**Sheets that contain chlorine: energy above the bulk and band gap**

For 11 sheets that contain chlorine I calculated the energy above the bulk and band gap with PBE+D3(BJ), using VASP. The results are in the table below.

```
crystal             form  energy above the bulk (J/m²)  band gap (eV)
BeCl2       single layer                          0.22           5.89
MgCdBr2Cl2      3 layers                          0.20           3.44
CuCl            2 layers                          0.27           2.36
YInTe2Cl2   single layer                          0.21           1.82
ZrPCl           3 layers                          0.41           0.71
YZrCl2          2 layers                          0.29           0.00
ScCuAsCl        2 layers                          0.42           0.00
Sc5Cl8      single layer                          0.30           0.00
TaPbPCl     single layer                          0.36           0.00
MnZnPCl         3 layers                          0.32           0.00
ZrCl            2 layers                          0.33           0.00
```

Energy above the bulk ranges from 0.20 J/m² for MgCdBr2Cl2 up to 0.42 J/m² for ScCuAsCl. I see a general tendency for a larger band gap to go with a lower energy above the bulk. One exception is ZrPCl: its band gap is larger than that of YZrCl2 (0.71 eV against 0.00 eV), yet its energy above the bulk is higher (0.41 J/m² against 0.29 J/m²). Mean energy above the bulk: 0.36 J/m² for the 3 crystals that contain phosphorus, 0.28 J/m² for all others.